Computed mean nearest-neighbour distance, maximum zone-centre phonon frequency without LO shift and band gap for crystals of space group P6_3/mmc

Below are the mean nearest-neighbour distance, maximum zone-centre phonon frequency without LO shift and band gap of 14 crystals of space group P6_3/mmc. All values come from calculations with optB88-vdW in CP2K 2026.2.

```
crystal  mean nearest-neighbour distance (Å)  max. phonon at Γ, no LO shift (cm⁻¹)  band gap (eV)
BN                                     1.451                               1352.76          3.625
LiH                                    1.896                               1005.07          2.377
AlCuO2                                 1.905                                824.77          1.692
WSe2                                   2.557                                296.26          1.023
MoSe2                                  2.568                                334.83          0.906
MoTe2                                  2.771                                273.51          0.759
LiTaSe2                                2.647                                411.96          0.705
Li3Sb                                  2.714                                419.70          0.632
AlAuO2                                 1.987                                761.59          0.588
K3Sb                                   3.523                                134.09          0.415
ReTe2                                  2.740                                213.53          0.000
Ge                                     2.501                                263.14          0.000
BaAgBi                                 3.191                                118.96          0.000
TaS2                                   2.480                                399.93          0.000
```

At 1352.76 cm⁻¹, the maximum zone-centre phonon frequency without LO shift of BN is the highest in the set. That of BaAgBi, 118.96 cm⁻¹, is the lowest. The maximum zone-centre phonon frequency without LO shift and the mean nearest-neighbour distance tend to move in opposite directions: crystals with a higher maximum zone-centre phonon frequency without LO shift mostly show a smaller mean nearest-neighbour distance. An exception is Li3Sb against Ge: Li3Sb has the higher maximum zone-centre phonon frequency without LO shift of the two (419.70 cm⁻¹ against 263.14 cm⁻¹), yet its mean nearest-neighbour distance of 2.714 Å is larger than that of Ge (2.501 Å). Also at odds with the tendency are LiTaSe2 and WSe2. With 411.96 cm⁻¹ against 296.26 cm⁻¹, LiTaSe2 has the higher maximum zone-centre phonon frequency without LO shift, while its mean nearest-neighbour distance is larger (2.647 Å compared with 2.557 Å for WSe2).